Crystals of three elements with their calculated density of states near the Fermi level, degree of spin polarisation near the Fermi level and maximum atomic spin moment

This table gives calculated density of states near the Fermi level, degree of spin polarisation near the Fermi level and maximum atomic spin moment for 10 crystals of three elements. The method is r2SCAN, and the calculations were done in VASP. Relaxation of the structures was done earlier, using PBEsol. The mean atomic mass is given for reference. It is derived from the formula, not computed.

```
crystal,mean atomic mass (u),DOS within 0.2 eV of the Fermi level (states/eV per atom),degree of spin polarisation (%),max. spin moment of an atom (μB)
Ni2Cu2Ir (I4/mmm),87,1.170,48.9,0.644
NbCo2Pt (P4/mmm),101,0.311,53.8,0.753
CoNiGe (P3m1),63,0.516,14.4,1.214
AlCo4W (F-43m),74,0.977,34.4,1.379
Ca2CoAg (P4/mmm),62,0.733,63.6,1.486
Fe3CoB4 (Pm),34,0.591,38.5,1.720
Co2RhRu (P4/mmm),80,1.281,1.1,1.821
Co2NiRh (Pmm2),70,0.636,48.6,2.004
ScFeS3 (cubic perovskite),39,0.719,70.3,2.592
LaFeS3 (cubic perovskite),58,0.554,61.2,2.900
```

No clear trend links the densities of states near the Fermi level to the mean atomic masses in these data. Co2RhRu has the highest density of states near the Fermi level in the table, 1.281 states/eV per atom. The lowest density of states near the Fermi level belongs to NbCo2Pt, at 0.311 states/eV per atom.